## Work function and density of states near the Fermi level of films that contain nickel from calculation

Below are the calculated work function and density of states near the Fermi level of 17 films that contain nickel. All values come from optB88-vdW calculations in SIESTA. Before these calculations, all structures had been relaxed with PBE.

| crystal | crystal structure | film | work function (eV) | DOS within 0.2 eV of the Fermi level (states/eV per atom) |
|---|---|---|---|---|
| Ni3Ir(11-20) | R-3m | 6.5 Å | 4.513 | 1.9 |
| Ni3P2Cl2(010) | C2/m | 4.7 Å | 4.855 | 0.8 |
| NiPdGe2(100) | Pmn2_1 | 14.3 Å | 4.574 | 0.4 |
| AlNi2As(010) | Pmc2_1 | 5.7 Å | 4.742 | 0.6 |
| Ta2Ni(101) | I4/mcm | 9.6 Å | 4.010 | 1.1 |
| Ni2SiGe(100) | Pmn2_1 | 5.1 Å | 4.505 | 0.5 |
| MnFeNi2(110) | Pmmm | 6.3 Å | 4.489 | 0.9 |
| NiPtSi2(010) | Pmc2_1 | 5.9 Å | 4.732 | 0.6 |
| NiRe3(0001) | P6_3/mmc | 6.6 Å | 5.226 | 1.0 |
| FeNi4(100) | C2/m | 7.2 Å | 4.743 | 1.4 |
| NiPtTe2(10-10) | P-3m1 | 14.5 Å | 4.759 | 0.7 |
| AlNiAg(110) | I4mm | 6.4 Å | 4.547 | 0.4 |
| CoNiSi4(100) | C2/m | 12.4 Å | 4.983 | 0.3 |
| Al2Ni(010) | P2_1/m | 5.6 Å | 4.078 | 0.6 |
| Ni3Sn4(110) | C2/m | 3.9 Å | 4.336 | 0.8 |
| Ni3Sn(0001) | P6_3/mmc | 4.3 Å | 4.704 | 1.5 |
| NiMoP2(10-10) | P6_3/mmc | 14.5 Å | 4.940 | 0.4 |

Within this set, knowing the density of states near the Fermi level of a crystal says little about its work function. The work function ranges from 4.010 eV for Ta2Ni(101) to 5.226 eV for NiRe3(0001).